The Young's modulus and bulk modulus of 8 crystals that contain titanium were obtained from MACE-MPA-0 calculations run in MACE 0.3.16, and the results are tabulated here.

```
crystal             Young's modulus (GPa)  bulk modulus (GPa)
GdTiSO2 (P4/mmm)                   112.06              132.16
HfTiNi2Si4 (Pm)                    154.35              138.60
Ti3CoNi2Si2Ge (Pm)                 206.59              174.96
Ti2GeSnO8 (Pmmm)                   259.19              193.71
TiVSi4 (F222)                      259.92              154.59
TiGeO4 (Pmmm)                      266.84              188.65
Ti3V2CN4 (R-3m)                    325.08              242.32
ZrHfTi2N4 (Cm)                     328.37              248.49
```

The bulk modulus tended to follow the Young's modulus. Crystals whose Young's modulus was higher generally showed a higher bulk modulus. The tendency did not hold for TiVSi4 and Ti3CoNi2Si2Ge. TiVSi4 had a Young's modulus of 259.92 GPa and a bulk modulus of 154.59 GPa, while Ti3CoNi2Si2Ge had 206.59 GPa and 174.96 GPa, so the higher Young's modulus came with the lower bulk modulus. The calculated Young's modulus was highest for ZrHfTi2N4 (328.37 GPa) and lowest for GdTiSO2 (112.06 GPa).